The distance to the site's neighbours and change in volume per atom given here for 9 aluminium-doped crystals that contain oxygen are calculated values (PET-OMat-S, UPET).

| crystal | crystal structure | defect | mean distance to neighbours (Å) | change in volume (%) |
|---|---|---|---|---|
| ScZnInO4 | R3m | Al-doped, cell of 28 atoms | 2.04 | −3.11 |
| Mg4ZnCdO6 | P-3m1 | Al-doped, cell of 48 atoms | 2.00 | 0.11 |
| MgZnSn2O6 | R3 | Al-doped, cell of 40 atoms | 1.94 | −1.68 |
| CoPdO2 | R-3m | Al-doped, cell of 28 atoms | 1.90 | 0.14 |
| MgO | wurtzite | Al-doped, cell of 36 atoms | 1.82 | −0.43 |
| Zr2SiSnO8 | I-4m2 | Al-doped, cell of 48 atoms | 1.77 | 0.75 |
| Hf2SiSnO8 | I-4m2 | Al-doped, cell of 48 atoms | 1.77 | 0.85 |
| SiO2 | R32 | Al-doped, cell of 27 atoms | 1.75 | 2.46 |
| SiCO4 | C222_1 | Al-doped, cell of 24 atoms | 1.74 | 14.35 |

With 14.35 %, the change in volume per atom of Al-doped SiCO4 is the largest in the set. With −3.11 %, that of Al-doped ScZnInO4 is the smallest. Crystals with a larger distance to the site's neighbours tend to have a smaller change in volume per atom, although not without exception. Although the distance to the site's neighbours of Al-doped Mg4ZnCdO6 (2.00 Å) is larger than that of Al-doped MgZnSn2O6 (1.94 Å), the change in volume per atom of Al-doped Mg4ZnCdO6 (0.11 %) is larger than that of Al-doped MgZnSn2O6 (−1.68 %). Grouping the table by whether the crystals contain silicon gives a mean change in volume per atom of 4.60 % for those 4 crystals and −0.99 % for the others.